# Crystals of three elements: maximum zone-centre phonon frequency without LO shift and minimum optical phonon frequency

Values for maximum zone-centre phonon frequency without LO shift and minimum optical phonon frequency of 19 crystals of three elements come from PET-OMat-S calculations run in UPET 0.3.1.

| crystal | max. phonon at Γ, no LO shift (cm⁻¹) | min. optical phonon at Γ (cm⁻¹) |
|---|---|---|
| Ti6ZnNi (Pm-3) | 292.1 | 138 |
| TiNi4W (C2/m) | 272.0 | 126 |
| HfCrN2 (P4/mmm) | 517.0 | 118 |
| LaTiAl4 (P6/mmm) | 361.9 | 116 |
| KVSe2 (R3m) | 229.0 | 100 |
| MgCoO2 (Pmc2_1) | 522.5 | 98 |
| TiIrSi2 (Pmmm) | 384.7 | 97 |
| Cr3Si4As2 (C222) | 424.1 | 96 |
| Cu6RhIr (P-6m2) | 244.1 | 74 |
| La2ZnAg (P4/mmm) | 112.2 | 71 |
| GaCo4Ge3 (Pmc2_1) | 325.9 | 61 |
| HfWO5 (Pmc2_1) | 968.1 | 57 |
| CoAuSn2 (R3) | 225.7 | 49 |
| Mg2CuGe (F-43m) | 266.1 | 47 |
| Sc2GeTe (I-42d) | 255.3 | 34 |
| MnFeCo2 (Cmm2) | 292.5 | 28 |
| In3Ag5Au4 (P3m1) | 134.9 | 22 |
| Cs2SnBr6 (Fm-3m) | 195.6 | 19 |
| NbAlO4 (P-42_1m) | 880.7 | -126 |

There is no clear relation between the maximum zone-centre phonon frequency without LO shift and the minimum optical phonon frequency in this table. Ti6ZnNi tops the table in minimum optical phonon frequency with 138 cm⁻¹, while NbAlO4 sits at the bottom with -126 cm⁻¹. The 4 crystals that contain titanium have a mean minimum optical phonon frequency of 119 cm⁻¹, the others 50 cm⁻¹. Where the table lists a negative frequency, read it as imaginary. The structure is then not stable in this form.